Crystals of four elements, calculated formation energy and maximum atomic spin moment

The table lists the formation energy and maximum atomic spin moment of 11 crystals of four elements, calculated with PBE in VASP. Unlike the other columns, the mean atomic mass needs no calculation beyond the formula.

```
crystal	formation energy (eV/atom)	max. spin moment of an atom (μB)	mean atomic mass (u)
BaHfTi2O6 (R32)	-2.851	0.70	51
Zr2HfVN4 (P4mm)	-1.525	1.54	58
MnIn2FeO6 (P-6m2)	-1.502	3.94	44
CaZnCr4S8 (F-43m)	-0.867	2.93	41
Sc3CoRu2Ge3 (Amm2)	-0.734	0.00	68
Ti9Co4NiGe8 (Immm)	-0.556	0.00	59
V2MnGa2Co3 (Pn-3m)	-0.292	0.73	59
TiAlNiAg (P4mm)	-0.289	0.53	60
Zr9In14Fe6Co (Fm-3m)	-0.238	0.01	94
Mn4CrCo10Ge5 (R-3m)	-0.221	3.07	61
Cr3Mo2Ge3C (P6_3/mcm)	0.036	1.32	64
```

Mean atomic mass and formation energy tend to rise together in this table. Sc3CoRu2Ge3 and TiAlNiAg do not fit. The mean atomic mass is higher for Sc3CoRu2Ge3 (68 u against 60 u), while the formation energy of Sc3CoRu2Ge3 is lower (−0.734 eV/atom against −0.289 eV/atom). Nearly equal mean atomic mass does not mean nearly equal formation energy. For Zr2HfVN4 and V2MnGa2Co3 the mean atomic mass is 58 u and 59 u, the formation energy −1.525 eV/atom and −0.292 eV/atom. Of all entries, Cr3Mo2Ge3C has the highest formation energy, at 0.036 eV/atom, and BaHfTi2O6 the lowest, at −2.851 eV/atom.